In this example we computed the degree of spin polarisation near the Fermi level and elastic constant C12 of 8 crystals of three elements. Every calculation used rVV10 and was run in the unnamed code.

```
crystal          degree of spin polarisation (%)  C12 (GPa)
Co2CCl2 (P-3m1)                               32       95.2
NbVS4 (P-6m2)                                 26       55.2
ReTeSe (P-3m1)                                28       49.1
NbFeS4 (P-6m2)                                23       47.5
CrGa2S4 (P-3m1)                               49       43.9
Ga2CoS4 (P-3m1)                              100       42.2
CoCuSe2 (P-4m2)                               31       13.8
ZnCoSe2 (P-4m2)                                4        8.2
```

Sorting the crystals by elastic constant C12 did not put the degree of spin polarisation near the Fermi level in any clear order. Among the crystals, 3 contain selenium. Their mean elastic constant C12 was 23.7 GPa, while the others had a mean elastic constant C12 of 56.8 GPa. Of all the crystals, Co2CCl2 had the highest elastic constant C12 (95.2 GPa), while ZnCoSe2 had the lowest (8.2 GPa).